# Point defects in crystals that contain titanium: distance to the site's neighbours and substitution energy

The following table contains calculated values: the distance to the site's neighbours and substitution energy of 8 point defects in crystals that contain titanium, obtained with PBEsol in VASP.

```
crystal,crystal structure,defect,mean distance to neighbours (Å),substitution energy (eV)
Sr2TiTaO6,P4/mmm,"Ba-doped, cell of 40 atoms",2.85,0.19
Na2TiCuS4,P-6m2,"Ta-doped, cell of 32 atoms",2.33,0.65
ZrTi3O8,Pm,"Ga-doped, cell of 24 atoms",1.93,6.27
Hf3TiO8,I-42m,"Zr-doped, cell of 24 atoms",2.05,0.30
TiWO5,Cc,"Nb-doped, cell of 28 atoms",1.99,-0.09
TiGeO3,–,"Al-doped, sheet, cell of 30 atoms",1.81,-2.14
Ti3V2Si3,P6_3/mcm,"Cr-doped, cell of 32 atoms",2.48,0.38
Ti2P,P-62m,"S-doped, cell of 27 atoms",2.58,0.22
```

Knowing the distance to the site's neighbours of a crystal in this table does not allow a reliable estimate of its substitution energy. The substitution energy ranges from -2.14 eV for Al-doped TiGeO3 to 6.27 eV for Ga-doped ZrTi3O8.